Below are ionisation energy, minimum direct gap and electron affinity of 10 films that contain tin. All values come from PBE+D3(BJ) calculations run in CP2K 2026.2. The crystal structures had been relaxed with PBEsol before these calculations.

| crystal | crystal structure | film | ionisation energy (eV) | minimum direct gap (eV) | electron affinity (eV) |
|---|---|---|---|---|---|
| Cd2SnO4(010) | Pbam | 14.9 Å | 5.9 | 0.58 | 5.3 |
| GeSn(0001) | R-3m | 7.1 Å, H-capped | 4.7 | 0.24 | 4.4 |
| Ge5Sn(010) | Imm2 | 6.2 Å, H-capped | 4.3 | 1.00 | 3.7 |
| Si2GeSnC2(11-20) | P3m1 | 3.5 Å | 4.8 | 0.91 | 4.2 |
| SnSiO4(100) | I-4 | 10.5 Å | 8.1 | 2.58 | 5.5 |
| Li2SnN2(10-11) | P-3m1 | 5.0 Å | 3.2 | 1.25 | 2.0 |
| GeSnO4(010) | Cmmm | 13.1 Å | 7.4 | 0.90 | 6.6 |
| Ge2SnO6(001) | C2/c | 10.6 Å | 7.3 | 1.14 | 6.1 |
| Ge2Sn(100) | C2/m | 12.6 Å, H-capped | 4.4 | 0.26 | 4.1 |
| Si2Ge4Sn3C(100) | Imm2 | 4.0 Å | 4.5 | 0.44 | 4.1 |

As a rule, though not without exceptions, a crystal with a larger electron affinity also has a higher ionisation energy. Not every pair follows this. For GeSn(0001) the electron affinity is 4.4 eV, for Si2GeSnC2(11-20) it is 4.2 eV, yet the ionisation energy of GeSn(0001), at 4.7 eV, is lower than the 4.8 eV of Si2GeSnC2(11-20).

Crystals that contain oxygen, 4 in all, show a mean ionisation energy of 7.2 eV. For the others the mean is 4.3 eV. Of all entries, SnSiO4(100) has the highest ionisation energy at 8.1 eV, while Li2SnN2(10-11) has the lowest at 3.2 eV.